# Minimum optical phonon frequency and Young's modulus for a set of crystals that contain silicon

Here are calculated values for 19 crystals that contain silicon, covering minimum optical phonon frequency and Young's modulus, obtained with SevenNet-l3i5+D3(BJ) using SevenNet.

| crystal | min. optical phonon at Γ (cm⁻¹) | Young's modulus (GPa) |
|---|---|---|
| Si2GeSnO8 (Cmm2) | 170.90 | 347.91 |
| TiSiO4 (Cmmm) | 169.83 | 342.29 |
| MgZnSi2O6 (Pmc2_1) | 138.36 | 333.88 |
| HfSi2SnO8 (I-4m2) | 131.93 | 247.16 |
| ZrHfSi2N4O2 (P1) | 127.94 | 137.60 |
| SiGeSn2O8 (I-4m2) | 112.81 | 218.75 |
| Mg3ZnSi2Sn2O12 (P1) | 109.09 | 120.53 |
| LuNbSi2O8 (I-4m2) | 107.23 | 243.89 |
| ZnSiO3 (Imm2) | 94.29 | 215.51 |
| SiGeSn2O8 (I-4) | 89.76 | 136.95 |
| HfSi2PbN4O2 (P1) | 89.59 | 121.16 |
| Y2SiGeO7 (Cm) | 88.98 | 131.89 |
| Zn4SiSnO8 (I-4) | 77.03 | 83.33 |
| Na2La2Si3O10 (I4/mmm) | 76.22 | 164.12 |
| Hf2SiSnO8 (I-4m2) | 69.78 | 185.37 |
| Si5PbC6 (P3m1) | 66.31 | 259.86 |
| ZrSi3Sn2O12 (P1) | 42.09 | 58.57 |
| TiSiO4 (P2) | 30.75 | 37.44 |
| HfCd4SiO8 (P2/m) | −163.15 | 133.76 |

Si2GeSnO8 has the highest Young's modulus in the table at 347.91 GPa, while TiSiO4 (P2) has the lowest at 37.44 GPa. On the whole, a higher Young's modulus goes along with a higher minimum optical phonon frequency in this set. The trend breaks for Si5PbC6 relative to Mg3ZnSi2Sn2O12, where a higher Young's modulus (259.86 GPa rather than 120.53 GPa) comes with a minimum optical phonon frequency that is lower, namely 66.31 cm⁻¹ rather than 109.09 cm⁻¹. Y2SiGeO7 and HfCd4SiO8 are close in Young's modulus (131.89 GPa compared with 133.76 GPa) while their minimum optical phonon frequency values, 88.98 cm⁻¹ and −163.15 cm⁻¹, are well apart. Where the phonon frequencies in this table come out negative, they stand for imaginary modes. That tells you the structure is not stable in this form.